This table holds calculated substitution energy, change in volume per atom and distance to the site's neighbours of 6 point defects in crystals that contain molybdenum. Method: PET-OMat-S, program: UPET.

```
crystal     crystal structure                      defect  substitution energy (eV)  change in volume (%)  mean distance to neighbours (Å)
NbCo4Mo                 F-43m  Zr-doped, cell of 24 atoms                      -0.3                   1.2                            2.843
Al2Mo                    Cmmm  Ga-doped, cell of 54 atoms                       0.2                   0.1                            2.777
TiCoMo                   Ima2  Pt-doped, cell of 24 atoms                      -0.5                   2.2                            2.609
NbPt4MoSi6                 Pm  Zn-doped, cell of 24 atoms                       1.7                  -0.1                            2.569
NbMoN2                   Pmm2  Hf-doped, cell of 32 atoms                      -1.2                   0.4                            2.248
TiMoN2               P6_3/mmc   W-doped, cell of 32 atoms                       0.1                   0.2                            2.139
```

Of all crystals here, Zn-doped NbPt4MoSi6 has the highest substitution energy and Hf-doped NbMoN2 the lowest. A lower substitution energy is mostly found in crystals whose change in volume per atom is larger. An exception: Zr-doped NbCo4Mo has a larger change in volume per atom than Hf-doped NbMoN2 (1.2 % against 0.4 %), while its substitution energy is higher (-0.3 eV against -1.2 eV). Energies are given for neutral defects, taking the pure elements as the source and sink of atoms.